The bulk moduli of 9 crystals that contain platinum were obtained from PBEsol calculations run in the unnamed code, and the results are tabulated here. The mean atomic mass was taken from the formula and was not calculated.

| crystal | structure | mean atomic mass (u) | bulk modulus (GPa) |
|---|---|---|---|
| Ti4PdPt3Ge4 | P-43m | 97.8 | 162 |
| AgPtMo6 | Pm-3 | 109.8 | 267 |
| Pt6SiGe2 | P-6 | 149.3 | 214 |
| Ni3Pt5Si8Ge8 | I4/mmm | 81.5 | 141 |
| Cu3Pt2 | P-3m1 | 116.2 | 169 |
| La4Pt4BiSb3 | P-43m | 159.2 | 94 |
| Cu6PtRh | P-6m2 | 84.9 | 195 |
| Al8Cu2PtIr | P422 | 60.9 | 134 |
| Ta8Ni3Pt | P422 | 151.6 | 239 |

No clear relation between the mean atomic mass and the bulk modulus was seen in this table. No crystal in the table had a bulk modulus above that of AgPtMo6, which was 267 GPa, or below that of La4Pt4BiSb3, which was 94 GPa.